## Calculated formation energy and band gap of crystals that contain oxygen

For 17 crystals that contain oxygen, the formation energy and band gap listed here come from calculations with PBEsol, carried out in the unnamed plane-wave code. With PBEsol, calculated band gaps tend to come out smaller than those found in measurements. Calculations like these do not establish that every crystal listed can be made, and some exist only as theoretical proposals.

```
crystal             formation energy (eV/atom)  band gap (eV)
ScGaP2O8 (P-4)                          -2.513            5.0
GaBO3 (R-3c)                            -2.201            4.2
PbSO4 (Pmn2_1)                          -1.516            4.1
RbNbWO6 (Imma)                          -2.459            2.8
Li4SO (P-43m)                           -1.319            2.6
Li2CrO4 (Cmcm)                          -2.045            2.5
ZrTiGePbO6 (Pmm2)                       -2.375            1.7
SrTaNO2 (I4/mcm)                        -2.460            0.8
SeO3 (R-3c)                             -0.284            0.8
TaVO4 (Cmc2_1)                          -2.461            0.7
RuO2 (fluorite)                         -0.942            0.6
MoO2 (fluorite)                         -1.729            0.2
HfNbPb2O6 (Pmm2)                        -2.284            0.0
CsRbOs4O12 (I-4m2)                      -1.301            0.0
Ru2SnPbO6 (P4/mmm)                      -0.937            0.0
LaTiO3 (Pnma)                           -3.326            0.0
Gd2SbO2 (I4/mmm)                        -2.745            0.0
```

The highest formation energy in the table belongs to SeO3, at -0.284 eV/atom, while LaTiO3 sits at the other end with -3.326 eV/atom. Knowing the band gap of a crystal here says little about its formation energy, as the two do not follow each other in any clear way.